Here are 8 crystals of three elements with their mean nearest-neighbour distance and maximum atomic spin moment. The values come from PBEsol calculations run in VASP 6.6.1. The mean atomic mass is simply taken from each formula and isn't part of the calculated results.

\begin{tabular}{lrrrr}
\hline
crystal & structure & mean nearest-neighbour distance (Å) & mean atomic mass (u) & max. spin moment of an atom (μB) \\
\hline
FePO4 & Pnma & 1.60 & 25 & 3.87 \\
MnSnO3 & R3c & 2.06 & 44 & 4.32 \\
Fe9Ni2Pt & P4/mmm & 2.44 & 68 & 2.68 \\
CoRhAs & P-62m & 2.39 & 79 & 1.11 \\
ScMn2Sb2 & P-3m1 & 2.66 & 80 & 3.38 \\
GaFe2Au & Heusler & 2.59 & 95 & 2.28 \\
CeGa2Pd2 & P4/nmm & 2.62 & 98 & 0.57 \\
FeCoSb4 & P2/m & 2.52 & 100 & 0.57 \\
\hline
\end{tabular}

As a rule, though with exceptions, the mean atomic mass is lower where the maximum atomic spin moment is larger. This does not hold for MnSnO3 and FePO4, though: the maximum atomic spin moment of MnSnO3 is larger (4.32 μB compared with 3.87 μB), yet its mean atomic mass is higher than that of FePO4 (44 u compared with 25 u).